## Effective hole mass, band gap and mean nearest-neighbour distance for crystals of space group Cm

For each of 10 crystals of space group Cm, the table gives effective hole mass, band gap and mean nearest-neighbour distance. These are PBE results obtained with the unnamed plane-wave code.

```
crystal,hole mass (mₑ),band gap (eV),mean nearest-neighbour distance (Å)
Cd10Te8SeS,0.12,0.3,2.784
Ge2Pb2TeSe3,0.37,0.4,2.762
Sc2Sn2Te5,0.21,0.5,2.938
Al2GaB3P6,0.32,0.6,2.087
Al3InSb2P2,0.19,0.8,2.491
Al2GaAs3,0.21,1.1,2.478
Mg5HgSe2S4,0.57,1.6,2.501
Ca2ZnCdO4,1.02,1.6,2.120
MgZn5Al3GaO12,1.42,1.7,1.946
Sc3GaB2N6,1.29,2.4,1.782
```

Effective hole mass: maximum 1.42 mₑ (MgZn5Al3GaO12), minimum 0.12 mₑ (Cd10Te8SeS). As a tendency, band gap is larger in crystals whose effective hole mass is larger. Against the tendency: effective hole mass 0.37 mₑ for Ge2Pb2TeSe3 and 0.19 mₑ for Al3InSb2P2, band gap 0.4 eV and 0.8 eV. The band gap of Ge2Pb2TeSe3 is thus smaller despite its larger effective hole mass. Of the crystals listed, 3 contain tellurium. Their mean effective hole mass is 0.23 mₑ, against 0.72 mₑ for the others.

With PBE, calculated band gaps usually fall below measurement.